### Band gaps for crystals that contain magnesium

Below you will find 13 crystals that contain magnesium. Their band gaps were computed with mBJ in VASP. Before running these calculations, we relaxed all structures with PBEsol. We list the mean atomic mass for reference. It is obtained from the formula alone.

| crystal | band gap (eV) | mean atomic mass (u) |
|---|---|---|
| Ca2Mg2OF6 (Pmmn) | 8.065 | 24 |
| MgCdC2O6 (R-3) | 6.455 | 26 |
| CaMgO2 (R-3m) | 6.043 | 24 |
| Li2MgGeO4 (C2/m) | 5.579 | 22 |
| CaMgO2 (P4/mmm) | 5.402 | 24 |
| NaLiMgGeO4 (Cm) | 5.378 | 24 |
| Mg2CdC3N6 (C2/m) | 4.343 | 23 |
| Mg3In2GeO8 (Cm) | 3.786 | 36 |
| Mg3Zn2CdO6 (P3m1) | 3.199 | 34 |
| MgZn4Se4S (Imm2) | 3.067 | 63 |
| Mg3TeSe2 (P3m1) | 2.854 | 60 |
| Mg3ZnSe4 (R-3m) | 1.965 | 57 |
| MgHg2Te2S (Imm2) | 0.718 | 119 |

On the whole, a larger band gap goes with a lower mean atomic mass in this table. Expect some exceptions. An example that breaks the pattern: MgCdC2O6 (band gap 6.455 eV, mean atomic mass 26 u) and Mg2CdC3N6 (band gap 4.343 eV, mean atomic mass 23 u). Although the band gap of MgCdC2O6 is larger, its mean atomic mass is higher.